# Screening of crystals of space group P-4m2 by bulk modulus and lattice parameter a

Using CP2K with optB88-vdW, we computed the bulk modulus and lattice parameter a for a set of 8 crystals of space group P-4m2, listed in the table that follows.

```
crystal  bulk modulus (GPa)  a (Å)
GaAlP2                   80  3.901
Pt2NCl                  127  3.069
GaAlSb2                  46  4.417
GaAlAs2                  63  4.077
AlGaBi2                  36  4.588
YGaN2                   127  3.512
Pt2BrN                  114  3.155
LiInSe2                  35  4.211
```

Sorting the table by bulk modulus shows that the lattice parameter a mostly goes the other way, so a higher bulk modulus tends to go with a smaller lattice parameter a. Not every crystal fits, though. GaAlSb2 has a bulk modulus of 46 GPa against 35 GPa for LiInSe2, but its lattice parameter a, at 4.417 Å, is larger than the 4.211 Å of LiInSe2.

Splitting the table helps here: crystals that contain nitrogen (3 of them) average 123 GPa in bulk modulus, the remaining ones 52 GPa. Moving down a group changes the bulk modulus in a steady downward way here: GaAlP2 80 GPa, GaAlAs2 63 GPa, GaAlSb2 46 GPa.